Results for crystals that contain silicon: minimum direct gaps

For 11 crystals that contain silicon, the minimum direct gaps were calculated with BLYP using Quantum ESPRESSO. The results are given in the table below. Structural relaxation had been carried out beforehand with PBEsol, and those structures were used without change. The mean atomic mass column was determined from the composition alone and did not depend on the calculations.

| crystal | structure | mean atomic mass (u) | minimum direct gap (eV) |
|---|---|---|---|
| Mg2SiO4 | spinel | 20.1 | 5.3 |
| HfSi2O6 | C222 | 36.7 | 5.2 |
| Si2SnO6 | C222 | 30.1 | 3.3 |
| Si3Ge3N8 | R3 | 29.6 | 3.2 |
| Li2CdSiO4 | C2/m | 27.3 | 2.9 |
| TiSiSn2O8 | P-1 | 36.8 | 2.1 |
| Hf2SiGe3N8 | Cm | 51.1 | 1.3 |
| SiGe3Sn2N8 | Cm | 42.5 | 1.2 |
| Si3Ge4 | R3m | 53.5 | 0.7 |
| NiSi3P4 | I-42m | 33.4 | 0.6 |
| FeSi | P2_13 | 42.0 | 0.2 |

Of the crystals in the table, Mg2SiO4 had the largest minimum direct gap (5.3 eV) and FeSi the smallest minimum direct gap (0.2 eV). In most cases, a higher mean atomic mass was accompanied by a smaller minimum direct gap. Compared with Li2CdSiO4, HfSi2O6 had a higher mean atomic mass (36.7 u against 27.3 u) but a larger minimum direct gap (5.2 eV against 2.9 eV), contrary to the trend. For HfSi2O6 and TiSiSn2O8, the mean atomic mass was almost equal, 36.7 u versus 36.8 u, while the minimum direct gap was 5.2 eV for HfSi2O6 and 2.1 eV for TiSiSn2O8. Averaged over the 5 crystals that contain oxygen, the minimum direct gap was 3.8 eV, whereas the average over the rest was 1.2 eV.